Table of ionisation energy, surface energy, electron affinity and minimum direct gap for films that contain titanium

Below are 9 films that contain titanium with their ionisation energy, surface energy, electron affinity and minimum direct gap. The values come from r2SCAN calculations run in the unnamed code.

```
crystal            crystal structure    film  ionisation energy (eV)  surface energy (J/m²)  electron affinity (eV)  minimum direct gap (eV)
K2TiF6(10-10)                  P-3m1  19.8 Å                     7.8                  0.248                     2.4                      5.5
TiO2(001)                       Pnma  13.6 Å                     6.9                  0.846                     3.8                      3.2
SrTiO3(100)                   I4/mcm   8.2 Å                     6.4                  1.236                     3.6                      2.8
BaTiS4(001)                     C2/c   8.3 Å                     5.4                  0.308                     3.8                      1.6
BaTiAg2S4(010)                  I222   7.0 Å                     5.8                  0.263                     4.3                      1.5
Ti2GeSnO8(010)                  Immm   9.8 Å                     7.8                  1.249                     6.3                      1.5
TiNiGe(110)             half-Heusler   9.9 Å                     4.3                  2.399                     4.1                      0.3
HfTiNi2Sn2(110)               Pmn2_1   3.8 Å                     4.3                  1.913                     4.1                      0.3
Ti2Pt2SiGe(11-20)                R3m   8.3 Å                     4.3                  2.191                     4.2                      0.2
```

Among these crystals, Ti2GeSnO8(010) has the largest electron affinity (6.3 eV) and K2TiF6(10-10) the smallest electron affinity (2.4 eV). As a rule here, the electron affinity is smaller in crystals whose minimum direct gap is larger. Compare BaTiAg2S4(010) with TiNiGe(110). With 1.5 eV against 0.3 eV, BaTiAg2S4(010) has the larger minimum direct gap. Its electron affinity, however, is larger, at 4.3 eV against 4.1 eV.